## Exercise: comparing formation energy, minimum optical phonon frequency and maximum zone-centre phonon frequency without LO shift across crystals of three elements

Using MACE-MPA-0+D3(BJ) as implemented in MACE, the formation energy, minimum optical phonon frequency and maximum zone-centre phonon frequency without LO shift were calculated for 15 crystals of three elements. The results are shown below.

| crystal | formation energy (eV/atom) | min. optical phonon at Γ (cm⁻¹) | max. phonon at Γ, no LO shift (cm⁻¹) |
|---|---|---|---|
| GeC2O6 (C2) | -1.29 | 160 | 1075.41 |
| Zr3GeO8 (C222) | -3.05 | 81 | 772.40 |
| LiGaS2 (Pmn2_1) | -1.05 | 76 | 462.21 |
| ScAlSe3 (P3m1) | -1.27 | 56 | 438.31 |
| PbGeO3 (Cmcm) | -1.54 | 52 | 610.43 |
| Bi4Sb2Te9 (C2/m) | -0.22 | 38 | 165.07 |
| SiTeO4 (Cmmm) | -1.80 | 35 | 767.02 |
| ZrSn3S8 (P2/m) | -0.80 | 35 | 323.84 |
| In3SbAs2 (Pm) | -0.12 | 30 | 217.21 |
| Bi3AsSe6 (Cm) | -0.36 | 29 | 209.45 |
| Cs3AgO (P6_3/mmc) | -0.68 | 23 | 289.23 |
| W3MoTe8 (Pmm2) | -0.14 | 19 | 249.58 |
| In2TeSe (P-6m2) | -0.38 | 16 | 205.61 |
| Y3NbO7 (Cmcm) | -3.49 | -93 | 872.49 |
| TaAl3O7 (Cmmm) | -2.58 | -331 | 923.09 |

If we order the crystals by formation energy, the maximum zone-centre phonon frequency without LO shift mostly falls along the list. Not every pair follows this. Although GeC2O6 has a higher formation energy than Zr3GeO8 (-1.29 eV/atom against -3.05 eV/atom), its maximum zone-centre phonon frequency without LO shift is higher (1075.41 cm⁻¹ against 772.40 cm⁻¹).

The table reports imaginary phonon frequencies as negative numbers. When such a negative frequency appears, we conclude that the structure, as set up here, is not stable.